This entry collects the maximum atomic spin moment and maximum gap near the Fermi level of 6 point defects in crystals that contain fluorine. All values come from PBE calculations run in ABINIT 10.8.3.

\begin{tabular}{lrrrr}
\hline
crystal & crystal structure & defect & max. spin moment of an atom (μB) & max. gap near the Fermi level (eV) \\
\hline
SnF2 & P4\_12\_12 & In-doped, cell of 24 atoms & 0.38 & 1.8 \\
BeF2 & P3\_121 & 16.7\% Li & 0.22 & 7.4 \\
BaMgCl2F2 & Cm & O-doped, cell of 24 atoms & 0.72 & 3.2 \\
SrCaF4 & P4/mmm & Bi-doped, cell of 24 atoms & 0.34 & 4.4 \\
AlF3 & ReO3 type & F vacancy, cell of 31 atoms & 0.08 & 4.8 \\
BaSrF4 & R-3m & K-doped, cell of 24 atoms & 0.11 & 6.7 \\
\hline
\end{tabular}

The maximum gap near the Fermi level ranges from 1.8 eV for In-doped SnF2 to 7.4 eV for BeF2 with 16.7% Li. There is a broad tendency for the maximum atomic spin moment to move opposite to the maximum gap near the Fermi level, so that a larger maximum gap near the Fermi level mostly comes with a smaller maximum atomic spin moment. Not every pair follows it, however. For BeF2 with 16.7% Li the maximum gap near the Fermi level is 7.4 eV and for the F vacancy in AlF3 it is 4.8 eV, so BeF2 with 16.7% Li has the larger maximum gap near the Fermi level, but its maximum atomic spin moment of 0.22 μB is larger than the 0.08 μB found for the F vacancy in AlF3.